Density of states near the Fermi level, defect formation energy and outward shift of the neighbours of vanadium vacancies

The table below lists the density of states near the Fermi level, defect formation energy and outward shift of the neighbours of 10 vanadium vacancies, all calculated with r2SCAN in the unnamed code.

```
crystal    crystal structure                                     defect  DOS within 0.4 eV of the Fermi level (states/eV per atom)  defect formation energy (eV)  mean outward shift of neighbours (Å)
Ta3V3B4                 P2/m  V vacancy (6-fold site), cell of 29 atoms                                                       0.43                          5.16                                 0.079
TaVC2                   R-3m                V vacancy, cell of 27 atoms                                                       0.36                          4.47                                 0.056
TaNbVN3                  P-6                V vacancy, cell of 35 atoms                                                       0.24                          4.44                                 0.079
V3Mo5                  Im-3m                V vacancy, cell of 31 atoms                                                       0.73                          3.66                                −0.047
Ta2VN3                    P3  V vacancy (6-fold site), cell of 35 atoms                                                       0.21                          3.59                                 0.081
V5Ga2C3                 R-3m  V vacancy (site 3 of 3), cell of 39 atoms                                                       0.47                          3.04                                −0.008
TiVSi2Ge2               F222                V vacancy, cell of 35 atoms                                                       0.38                          2.82                                −0.036
V15Ru                  Pm-3m  V vacancy (site 3 of 4), cell of 31 atoms                                                       1.33                          2.82                                −0.135
VCoNiSi3                 R3m  V vacancy (4-fold site), cell of 35 atoms                                                       0.31                          1.84                                 0.080
Ta2VB6                  R-3m                V vacancy, cell of 35 atoms                                                       0.32                          0.78                                −0.030
```

There is a tendency for a larger outward shift of the neighbours to go with a lower density of states near the Fermi level. It is a tendency, not a strict rule. The tendency does not hold for the V vacancy in Ta3V3B4 and the V vacancy in Ta2VB6. Although the V vacancy in Ta3V3B4 has a larger outward shift of the neighbours (0.079 Å against −0.030 Å), its density of states near the Fermi level (0.43 states/eV per atom) is higher than that of the V vacancy in Ta2VB6 (0.32 states/eV per atom). Among the 5 crystals that contain tantalum, the outward shift of the neighbours averages 0.053 Å, while the other crystals average −0.029 Å. Of the crystals in the table, the V vacancy in Ta2VN3 has the largest outward shift of the neighbours (0.081 Å) and the V vacancy in V15Ru the smallest outward shift of the neighbours (−0.135 Å). The defects are neutral, and their energies refer to atoms exchanged with the pure elements.